Calculated mean nearest-neighbour distance and density of states near the Fermi level of single layers

Calculated values of mean nearest-neighbour distance and density of states near the Fermi level are tabulated for 17 single layers. The method is vdW-DF-C09 and the program SIESTA 5.4.2.

```
crystal    mean nearest-neighbour distance (Å)  DOS within 0.2 eV of the Fermi level (states/eV per atom)
SrZrTe6                                   3.09                                                        0.4
Mo3SnTe8                                  2.80                                                        0.5
YCl                                       2.75                                                        1.6
GaSbTeSe2                                 2.72                                                        0.3
HfTeS                                     2.65                                                        0.2
TaSnSe4                                   2.63                                                        0.4
Mo3SnSe8                                  2.60                                                        0.3
ZrWSe4                                    2.60                                                        0.5
HfWSe4                                    2.60                                                        0.5
CuI2                                      2.57                                                        0.7
TiWSe4                                    2.55                                                        0.5
CoTe2                                     2.55                                                        0.7
VWSe4                                     2.52                                                        0.5
NbMoS4                                    2.43                                                        0.5
LuVS6                                     2.29                                                        0.3
VBrClO                                    2.12                                                        0.4
VBiC2                                     2.10                                                        0.5
```

No clear link between the density of states near the Fermi level and the mean nearest-neighbour distance can be seen here.